The values in the table are the distance to the site's neighbours and change in volume per atom of 15 point defects in crystals that contain phosphorus, each calculated with PBE in VASP.

```
crystal       crystal structure                                            defect  mean distance to neighbours (Å)  change in volume (%)
Al3In3Sb4P2                P3m1                                          16.7% Si                            2.554                -0.004
In2BAs2P                  I-4m2                        Ge-doped, cell of 30 atoms                            2.685                 3.700
GaAlP2                       Cm                        Zn-doped, cell of 24 atoms                            2.379                -0.260
Ga4SbP3                   P-43m                        Se-doped, cell of 32 atoms                            2.613                 1.883
B4P3N                     P-43m                         O-doped, cell of 32 atoms                            1.886                -2.137
GaInAsP                     R3m                        Te-doped, cell of 28 atoms                            2.832                 3.706
Nb6AsP5                      Cm                        Ti-doped, cell of 36 atoms                            2.547                -0.192
Al2In2SbAs2P               Pmm2                                          12.5% Se                            2.697                 1.228
AlGa5P3N3                  P3m1                         O-doped, cell of 36 atoms                            2.221                 2.365
In4As3P                    Pmm2  8.33% S, +3.6% biaxial strain in the (001) plane                            2.738                 0.284
TaNbP2                       Cm                                          12.5% Si                            2.598                 0.801
Al7As3P4                    R3m                                          8.33% Sn                            2.623                 1.898
Na3P                   P6_3/mmc                        Sb-doped, cell of 24 atoms                            3.193                 4.399
Al4SbAsP2                   R3m                        Si-doped, cell of 32 atoms                            2.427                -2.014
Ga4PN3                     P3m1                        Si-doped, cell of 32 atoms                            2.323                -0.053
```

The distance to the site's neighbours and the change in volume per atom tended to go up together in this table. One exception was Al3In3Sb4P2 with 16.7% Si compared with O-doped AlGa5P3N3. Its distance to the site's neighbours was larger, at 2.554 Å versus 2.221 Å, but its change in volume per atom, at -0.004 %, was smaller than the 2.365 % of O-doped AlGa5P3N3.